**Calculated elastic constant C12, volume per atom and elastic constant C13 of crystals of three elements**

This table gives elastic constant C12, volume per atom and elastic constant C13 for 18 crystals of three elements. The values are not measured. They were calculated with MACE-MPA-0, using MACE.

| crystal | C12 (GPa) | volume per atom (Å³) | C13 (GPa) |
|---|---|---|---|
| AlGaSe3 (R-3) | 73.3 | 22.0 | 19.8 |
| GdAgS2 (R3m) | 43.5 | 26.6 | 25.1 |
| Cu4SiP10 (R3m) | 46.2 | 16.8 | 46.6 |
| SrAs2O6 (P-31m) | 107.8 | 13.0 | 46.9 |
| Ga2TeS (R-3m) | 52.1 | 22.5 | 47.8 |
| SmAuSi (P4/nmm) | 48.1 | 21.9 | 64.4 |
| Al2Ga2Pd7 (P-6m2) | 151.9 | 15.9 | 75.7 |
| HfCrC2 (P4/mmm) | 159.9 | 10.6 | 78.1 |
| Hf2VNi (P4/mmm) | 83.7 | 17.0 | 78.5 |
| Ti6CoCu (P-6m2) | 235.6 | 15.2 | 83.5 |
| Al10WMo (P312) | 90.7 | 15.1 | 90.9 |
| TiNiSi4 (P4/mmm) | 75.1 | 14.9 | 107.1 |
| Ti7Al4Ag3 (P4mm) | 73.1 | 16.6 | 107.9 |
| TiAlCo (I4mm) | 103.1 | 13.9 | 111.6 |
| GaCuO2 (P4/mmm) | 77.5 | 10.5 | 151.1 |
| ZrSiN2 (P4/mmm) | 146.9 | 11.3 | 151.8 |
| RuMoN2 (P-3m1) | 256.3 | 9.8 | 176.4 |
| NbCrN2 (R-3m) | 212.7 | 9.7 | 223.0 |

When the crystals are compared by elastic constant C13, those with a higher elastic constant C13 mostly have a smaller volume per atom. Compare Ti7Al4Ag3 and SrAs2O6. Ti7Al4Ag3 has the higher elastic constant C13, 107.9 GPa against 46.9 GPa. Its volume per atom, however, is larger: 16.6 Å³ against 13.0 Å³. For the 3 crystals that contain nitrogen, the mean elastic constant C13 is 183.7 GPa, compared with 75.7 GPa for the others. Of all crystals in the table, NbCrN2 has the highest elastic constant C13 and AlGaSe3 the lowest.